# Computed densities of selected crystals of the WC type

The table below lists the densities of 6 crystals of the WC type, calculated with BLYP+D4 in VASP 6.6.1. The mean atomic mass is included for comparison. It follows from the formula and was not calculated.

| crystal | mean atomic mass (u) | density (g/cm³) |
|---|---|---|
| AlSn | 72.8 | 4.83 |
| WC | 97.9 | 15.40 |
| FeO | 35.9 | 6.09 |
| GaN | 41.9 | 6.91 |
| PbS | 119.6 | 7.28 |
| TaN | 97.5 | 14.68 |

WC shows the highest density in the table (15.40 g/cm³), while the lowest belongs to AlSn (4.83 g/cm³). Crystals with a higher mean atomic mass mostly also have a higher density. Not every pair follows the pattern. For AlSn and FeO, the mean atomic masses are 72.8 u and 35.9 u, so AlSn has the higher mean atomic mass, yet the densities are 4.83 g/cm³ and 6.09 g/cm³, and the density of AlSn is the lower one. Each atom of AlSn takes up more room than one of FeO (25.0 Å³ against 9.8 Å³). Because density is mean atomic mass over volume per atom, this explains why AlSn is less dense despite its heavier atoms.